Mean nearest-neighbour distance and Drude plasma energy for a set of crystals that contain scandium

Using r2SCAN in the unnamed plane-wave code, we obtained the mean nearest-neighbour distance and Drude plasma energy of 13 crystals that contain scandium. The table shows them.

```
crystal         structure  mean nearest-neighbour distance (Å)  Drude plasma energy (eV)
ScC2               P6/mmm                                 1.89                       7.3
ScGa3          Cu3Au type                                 2.88                       7.1
ScSe            rock salt                                 2.73                       6.0
MgScZn2           Heusler                                 2.83                       5.7
ScB2               P6/mmm                                 2.05                       5.6
Sc2AsS               R-3m                                 2.67                       5.0
ScZr3          Cu3Au type                                 3.21                       4.6
Sc3GaO              Pm-3m                                 2.35                       3.6
ScTi5               P-62m                                 2.90                       3.0
Sc3ZnO              Pm-3m                                 2.35                       3.0
BaScO3   cubic perovskite                                 2.26                       2.8
Sc2O             I4_1/amd                                 2.19                       2.6
Sc3CuO              Pm-3m                                 2.34                       1.9
```

For Drude plasma energy, ScC2 stands at the top with 7.3 eV. Sc3CuO stands at the bottom with 1.9 eV. Drude plasma energy and mean nearest-neighbour distance vary without a clear pattern across the table. For the 5 crystals that contain oxygen, the Drude plasma energy averages 2.8 eV. The remaining crystals average 5.5 eV. With similar Drude plasma energies of 5.7 eV and 5.6 eV, MgScZn2 and ScB2 still differ in mean nearest-neighbour distance, at 2.83 Å and 2.05 Å.